Table of elastic constant C12, lattice parameter a and Young's modulus for crystals with the antifluorite structure

Here you will find 8 crystals with the antifluorite structure, each with its elastic constant C12, lattice parameter a and Young's modulus as calculated in UPET at the PET-OMAD-S level.

```
crystal  C12 (GPa)  a (Å)  Young's modulus (GPa)
In2Au           59   6.54                     42
Li2Se           19   5.95                     58
Be2C            17   4.31                    474
Li2S            17   5.65                     73
Na2S            17   6.51                     40
Rb2S            13   7.67                     20
K2S             11   7.33                     27
K2Se            10   7.61                     20
```

A higher elastic constant C12 tends to come with a higher Young's modulus in this table. It does not hold for In2Au and Be2C. Here the crystal with the higher elastic constant C12, In2Au (59 GPa against 17 GPa), is also the one whose Young's modulus is lower (42 GPa against 474 GPa). The highest elastic constant C12 belongs to In2Au, and the lowest to K2Se.